Crystals that contain indium: shear modulus, formation energy and minimum optical phonon frequency

PET-OMat-S calculations in UPET 0.3.1 supply the shear modulus, formation energy and minimum optical phonon frequency for the 10 crystals that contain indium of this table.

```
crystal	structure	shear modulus (GPa)	formation energy (eV/atom)	min. optical phonon at Γ (cm⁻¹)
InAuSn3	Cc	11.23	-0.111	29.75
InCuAu2Sn2	Immm	11.25	-0.095	22.12
InAuSn	half-Heusler	14.89	-0.189	100.58
TiGa3In2Sb6	Pmm2	15.23	-0.049	29.81
In3Bi2P	P3m1	15.73	0.017	17.94
InB6Sb7	R3m	18.35	0.386	22.51
Al2GaIn2Sb5	Imm2	22.88	-0.122	37.93
Ga2In2BiP3	Cm	26.35	-0.155	35.10
In5AsP3N	Cm	31.78	-0.110	46.39
Al2In4As3P3	Cm	31.81	-0.319	44.56
```

The highest formation energy is found for InB6Sb7 and the lowest for Al2In4As3P3, with 0.386 eV/atom and -0.319 eV/atom. Where the formation energy is higher, the minimum optical phonon frequency is usually lower.

One exception is In5AsP3N. It has a higher formation energy than Ga2In2BiP3, -0.110 eV/atom against -0.155 eV/atom, but a higher minimum optical phonon frequency, 46.39 cm⁻¹ against 35.10 cm⁻¹. Crystals that contain antimony, 3 in number, average 0.072 eV/atom in formation energy. The remaining ones average -0.137 eV/atom.